## Table of lattice parameter b, formation energy and lattice parameter c for crystals of space group C222

This table holds calculated lattice parameter b, formation energy and lattice parameter c for 10 crystals of space group C222. The calculations used RPBE and were run in SIESTA.

| crystal | b (Å) | formation energy (eV/atom) | c (Å) |
|---|---|---|---|
| Ta2WGe6 | 8.75 | −0.0108 | 6.8292 |
| V2WGe6 | 8.50 | −0.0029 | 6.7337 |
| TiSi2O6 | 9.51 | −2.6383 | 5.8787 |
| HfSi2O6 | 9.92 | −2.7328 | 6.0374 |
| Hf2SnO6 | 10.74 | −2.5126 | 6.8146 |
| CuAuSn8 | 11.93 | 0.0449 | 6.7079 |
| Al8CuAg3 | 8.97 | 0.0311 | 8.9571 |
| ZrSi2O6 | 9.98 | −2.7123 | 6.0652 |
| Nb2WGe6 | 8.74 | −0.1145 | 6.8492 |
| CuAg3Au8 | 9.96 | 0.1442 | 8.7051 |

In this set, Al8CuAg3 has the largest lattice parameter c and TiSi2O6 the smallest lattice parameter c, with values of 8.9571 Å and 5.8787 Å. Crystals with a higher formation energy mostly have a larger lattice parameter c as well. The tendency does not hold for CuAuSn8 and Nb2WGe6. With 0.0449 eV/atom against −0.1145 eV/atom, CuAuSn8 has the higher formation energy, but its lattice parameter c, 6.7079 Å, is smaller than that of Nb2WGe6, 6.8492 Å. The mean lattice parameter c is 8.1234 Å for the 3 crystals that contain copper and 6.4583 Å for all other crystals in the table.